### Table of lattice parameter a, band gap and density for crystals of space group F-43m

For 10 crystals of space group F-43m, we worked out the lattice parameter a, band gap and density. The method was PBE+D3(BJ), and the program was GPAW 26.7.0. The table shows the values. The mean atomic mass is fixed by the formula. The calculations do not change it. PBE+D3(BJ) usually gives band gaps that are smaller than measured values.

\begin{tabular}{lrrrr}
\hline
crystal & a (Å) & band gap (eV) & mean atomic mass (u) & density (g/cm³) \\
\hline
Cd4SiSnO8 & 8.9957 & 0.593 & 51.74 & 6.6 \\
Zn4SiSnO8 & 8.4656 & 1.353 & 38.31 & 5.9 \\
MgGa4CdO8 & 8.5796 & 2.202 & 38.83 & 5.7 \\
Mg4SiSnO8 & 8.3771 & 3.193 & 26.57 & 4.2 \\
Be4TeSe7 & 10.4249 & 0.000 & 59.70 & 4.2 \\
Be4TeO7 & 7.6241 & 1.528 & 22.97 & 4.1 \\
CsClO4 & 7.9600 & 5.425 & 38.73 & 3.1 \\
Be4TeS7 & 9.7858 & 0.000 & 32.34 & 2.8 \\
RbClO4 & 7.6862 & 5.284 & 30.82 & 2.7 \\
KClO4 & 7.5175 & 5.222 & 23.09 & 2.2 \\
\hline
\end{tabular}

The lattice parameter a and the band gap tend to move in opposite directions. A crystal with a larger lattice parameter a usually has a smaller band gap. An exception is Mg4SiSnO8. Its lattice parameter a is larger than that of Be4TeO7, at 8.3771 Å against 7.6241 Å. Its band gap is larger, though, at 3.193 eV against 1.528 eV. Compare Be4TeO7 and RbClO4. Their lattice parameter a is nearly equal, at 7.6241 Å and 7.6862 Å. Their band gap differs clearly, at 1.528 eV and 5.284 eV. The 3 crystals that contain chlorine have a mean band gap of 5.310 eV. For the rest, the mean is 1.267 eV.